Calculated degree of spin polarisation near the Fermi level, density of states near the Fermi level and maximum atomic spin moment of crystals that contain oxygen

I calculated the degree of spin polarisation near the Fermi level, density of states near the Fermi level and maximum atomic spin moment of 6 crystals that contain oxygen with MS-B86bl, running VASP, and set out the values in the table below. The atomic positions and cell shapes are those obtained by an earlier relaxation with r2SCAN. Unlike the other columns, the mean atomic mass requires no calculation of the kind described here, since it is fixed by the formula.

```
crystal  structure  degree of spin polarisation (%)  DOS within 0.2 eV of the Fermi level (states/eV per atom)  mean atomic mass (u)  max. spin moment of an atom (μB)
Fe2O3         R-3c                            32.60                                                       0.27                 31.94                              4.17
LaFeO3        R-3c                            31.62                                                       0.33                 48.55                              3.87
NiBiO3         R3m                            96.95                                                       0.12                 63.13                              1.01
VO2       P4_2/mnm                           100.00                                                       0.44                 27.65                              1.12
MnBiO3         R3m                           100.00                                                       0.12                 62.38                              3.77
CrAg2O2      P-3m1                            84.51                                                       0.35                 59.95                              2.69
```

There is a tendency, though not a strict one, for the density of states near the Fermi level to decrease as the mean atomic mass increases. Consider CrAg2O2 and Fe2O3. The mean atomic mass is 59.95 u for CrAg2O2 and 31.94 u for Fe2O3, so CrAg2O2 has the higher mean atomic mass. Its density of states near the Fermi level, however, is higher: 0.35 states/eV per atom, as against 0.27 states/eV per atom.